**Exercise: band gap, formation energy and maximum atomic spin moment for a set of crystals of space group I-4m2 that contain oxygen**

For this exercise, the band gap, formation energy and maximum atomic spin moment of 7 crystals of space group I-4m2 that contain oxygen were calculated with PBEsol, using VASP 6.6.1, and collected in the table below.

| crystal | band gap (eV) | formation energy (eV/atom) | max. spin moment of an atom (μB) |
|---|---|---|---|
| TiNbSiGeO8 | 0.00 | -2.497 | 0.589 |
| ErNbO4 | 0.00 | -3.038 | 2.859 |
| TiFeO4 | 0.00 | -2.130 | 2.100 |
| La2Ti3CoO10 | 0.00 | -3.002 | 2.552 |
| LaEuVPO8 | 0.00 | -2.962 | 6.026 |
| K2LaNdO4 | 0.32 | -2.587 | 2.824 |
| ErTaO4 | 0.00 | -3.139 | 2.859 |

The table showed a tendency for the formation energy to be lower in crystals whose maximum atomic spin moment was larger. One exception was LaEuVPO8. Its maximum atomic spin moment of 6.026 μB was larger than the 2.859 μB of ErNbO4, but its formation energy of -2.962 eV/atom was higher than the -3.038 eV/atom of ErNbO4. With a maximum atomic spin moment of 2.824 μB, K2LaNdO4 was close to ErTaO4 at 2.859 μB. Their formation energies, however, were clearly apart, at -2.587 eV/atom and -3.139 eV/atom. The highest formation energy in the table belonged to TiFeO4, at -2.130 eV/atom, while ErTaO4 had the lowest formation energy, at -3.139 eV/atom.